Computed work function and density of states near the Fermi level of films that contain silver

For 11 films that contain silver, the table gives the work function and density of states near the Fermi level as calculated with PBE. The calculations were run in GPAW 26.7.0.

| crystal | crystal structure | film | work function (eV) | DOS within 0.2 eV of the Fermi level (states/eV per atom) |
|---|---|---|---|---|
| Ti2Ag(001) | – | 12 Å, Ag at the surface | 3.7 | 1.16 |
| TiAgGe(10-10) | P-62m | 17.5 Å | 3.9 | 0.86 |
| Na3Y3InCd2Ag3(110) | – | 8 Å, Cd at the surface | 3.2 | 0.81 |
| Mg2Sc3Ag5(110) | – | 12 Å, Mg at the surface | 3.8 | 0.77 |
| Sc3Ag4Au2(001) | – | 14 Å, Au at the surface | 4.8 | 0.71 |
| CuAgS2(010) | P2_1/c | 9.5 Å | 5.5 | 0.68 |
| Li2Ag(11-20) | R3m | 7.4 Å | 2.8 | 0.43 |
| LiAg2Ge(110) | Heusler | 9.1 Å | 4.2 | 0.33 |
| Ag3Sn(100) | Pmmn | 7.3 Å | 4.4 | 0.33 |
| Cd3Ag2(001) | – | 11 Å, Ag at the surface | 3.9 | 0.29 |
| Li2AgAu2(001) | – | 7 Å, Li at the surface | 2.9 | 0.28 |

Of all the crystals here, Ti2Ag(001) has the highest density of states near the Fermi level (1.16 states/eV per atom), while Li2AgAu2(001) has the lowest (0.28 states/eV per atom). Comparing the density of states near the Fermi level with the work function, there is no clear relation between them for this set of crystals. For the 3 crystals that contain lithium, the average density of states near the Fermi level is 0.35 states/eV per atom. For all the others it is 0.70 states/eV per atom.